The formation energy, degree of spin polarisation near the Fermi level and net spin moment per atom below are computed values. We got them with PBEsol in VASP, for 8 crystals of two elements.

```
crystal  structure  formation energy (eV/atom)  degree of spin polarisation (%)  net moment per atom (μB)
CrCu5         Cmmm                      0.1824                              4.8                      0.61
CdCo       WC type                      0.4418                             74.7                      0.72
NbFe          Cmmm                      0.0446                              5.7                      0.76
CrSn2       P6_222                      0.3372                             13.4                      0.81
FePd         P-3m1                      0.0618                             67.9                      1.57
Fe2Co3        C2/m                      0.0487                             42.1                      1.93
GdP      rock salt                     -1.6401                             37.2                      3.49
GdAg     CsCl type                     -0.2993                              7.6                      3.60
```

For the formation energy, the two ends are CdCo at 0.4418 eV/atom and GdP at -1.6401 eV/atom. Put the formation energy next to the net spin moment per atom. Mostly, when one goes up, the other goes down. The trend isn't perfect. Compare FePd with NbFe. Formation energy: 0.0618 eV/atom and 0.0446 eV/atom. Net spin moment per atom: 1.57 μB and 0.76 μB. So FePd has the higher formation energy, but its net spin moment per atom is larger.